## Band gaps across crystals of space group R3

Here are 7 crystals of space group R3 with their band gaps. These values come from AM05 calculations run in SIESTA 5.4.2. The crystal structures were relaxed beforehand with r2SCAN, not with the method used for these values. Only the mean atomic mass is not a result of the calculations, since it is just the formula weight divided by the number of atoms.

```
crystal,mean atomic mass (u),band gap (eV)
Al3GaO6,24.7,4.85
AlGa3O6,33.2,3.30
Si3Ge3N8,29.6,3.11
AlGa5N6,38.3,2.36
Zr3Si3N8,33.6,2.34
Ti2MnNiO6,30.5,0.40
WMo,139.9,0.00
```

On the whole, band gap and mean atomic mass move in opposite directions here. Where the band gap is larger, the mean atomic mass is usually lower. Compare AlGa5N6 with Ti2MnNiO6. Although AlGa5N6 has the larger band gap, 2.36 eV against 0.40 eV, its mean atomic mass of 38.3 u is higher than that of Ti2MnNiO6, 30.5 u.

In this set, Al3GaO6 has the largest band gap, 4.85 eV, and WMo the smallest, 0.00 eV. The mean band gap is 3.50 eV for the 3 crystals that contain gallium and 1.46 eV for all the others.